# Films that contain phosphorus: electron affinity and ionisation energy

Each row of the table belongs to one of 9 films that contain phosphorus and shows its electron affinity and ionisation energy, as GPAW calculates them with rSCAN. A relaxation with PBEsol precedes these calculations and supplies the structures.

| crystal | crystal structure | film | electron affinity (eV) | ionisation energy (eV) |
|---|---|---|---|---|
| GaP(110) | zinc blende | 3.9 Å | 3.78 | 5.9 |
| Ga4Sb2AsP(010) | Cm | 4.1 Å | 3.78 | 5.3 |
| GaAlP2(100) | Pmn2_1 | 3.8 Å | 3.81 | 6.2 |
| NbP(110) | I4_1md | 8.2 Å | 3.96 | 4.0 |
| AlGaInP3(11-20) | P3m1 | 7.9 Å | 4.16 | 5.8 |
| AlGa2AsP2(11-20) | P3m1 | 7.8 Å | 4.23 | 5.7 |
| BP(10-10) | wurtzite | 13.8 Å | 4.51 | 5.1 |
| Al4AsP3(010) | Cm | 5.9 Å | 5.23 | 5.8 |
| AlP(110) | zinc blende | 5.8 Å | 5.26 | 5.8 |

The lowest ionisation energy belongs to NbP(110) (4.0 eV), the highest ionisation energy to GaAlP2(100) (6.2 eV). Knowing the ionisation energy of a crystal in this table tells us little about its electron affinity. On average, the ionisation energy is 5.9 eV for the 5 crystals that contain aluminium and 5.1 eV for the rest.